# Computed volume per atom and formation energy of crystals of space group Pm that contain lead

For 10 crystals of space group Pm that contain lead, volume per atom and formation energy were calculated with PBE in VASP 6.6.1. The table sums up what came out. Mean atomic mass is listed for reference only. It comes from the formula, not from the calculations.

| crystal | volume per atom (Å³) | formation energy (eV/atom) | mean atomic mass (u) |
|---|---|---|---|
| WSi2PbO8 | 11.7 | -2.01 | 48 |
| Si3Ge4Pb | 24.5 | 0.17 | 73 |
| Hf2Si3PbN8 | 13.7 | -0.71 | 54 |
| Sn2Pb2Te2SeS | 31.0 | -0.40 | 127 |
| CsTl3Pb4Br12 | 38.4 | -1.10 | 127 |
| Mn4Co4Si3Pb | 13.2 | -0.17 | 62 |
| Si3Pb3P8 | 25.4 | 0.13 | 68 |
| Si3SnPbC3 | 15.9 | 0.45 | 56 |
| ZrTi2Pb3O9 | 14.4 | -2.38 | 64 |
| Pb4Te2SeS | 32.8 | -0.45 | 149 |

Of all the crystals listed, Si3SnPbC3 has the highest formation energy (0.45 eV/atom) and ZrTi2Pb3O9 the lowest (-2.38 eV/atom). We could not find any clear link between volume per atom and formation energy in these results.

As usual with this kind of calculation, it is not clear that every crystal here can be made. Some exist only on paper.